Calculated mean nearest-neighbour distance and density of states near the Fermi level of films with (110) faces

Calculations with PBEsol in Quantum ESPRESSO 7.5 gave the mean nearest-neighbour distance and density of states near the Fermi level of 14 films with (110) faces, which the table reports.

| crystal | crystal structure | film | mean nearest-neighbour distance (Å) | DOS within 0.2 eV of the Fermi level (states/eV per atom) |
|---|---|---|---|---|
| BaCa(110) | CsCl type | 16.4 Å | 3.92 | 1.67 |
| Ta(110) | – | 14 Å, Ta at the surface | 2.78 | 1.23 |
| Ti2TaAl3(110) | Pmmm | 4.6 Å | 2.74 | 1.40 |
| W(110) | bcc | 20.1 Å | 2.70 | 0.58 |
| Zr2ZnPt(110) | P4mm | 4.7 Å | 2.69 | 0.91 |
| Cs2WCl6(110) | Fm-3m | 14.3 Å | 2.62 | 1.42 |
| MnPd(110) | CsCl type | 4.3 Å | 2.60 | 0.48 |
| Ni2AuSn(110) | Heusler | 6.5 Å | 2.59 | 0.62 |
| AlRu(110) | CsCl type | 16.8 Å | 2.57 | 0.88 |
| ZrSi(110) | Cmcm | 13.9 Å | 2.56 | 0.63 |
| Li2GaPd(110) | F-43m | 8.5 Å | 2.53 | 0.41 |
| MnFe2NiPt2(110) | P4/mmm | 7.6 Å | 2.51 | 0.94 |
| HfTaC2(110) | P4/mmm | 4.5 Å | 2.20 | 0.29 |
| ZrHf2Ti2N5(110) | I4/mmm | 6.6 Å | 2.12 | 0.39 |

In most cases, a larger mean nearest-neighbour distance goes with a higher density of states near the Fermi level. W(110) and MnFe2NiPt2(110) depart from this tendency. The mean nearest-neighbour distance of W(110) is larger (2.70 Å against 2.51 Å), but its density of states near the Fermi level is lower (0.58 states/eV per atom against 0.94 states/eV per atom). MnPd(110) and ZrSi(110) form another exception. Of the two, MnPd(110) has the larger mean nearest-neighbour distance, 2.60 Å against 2.56 Å, but its density of states near the Fermi level of 0.48 states/eV per atom is lower than the 0.63 states/eV per atom of ZrSi(110).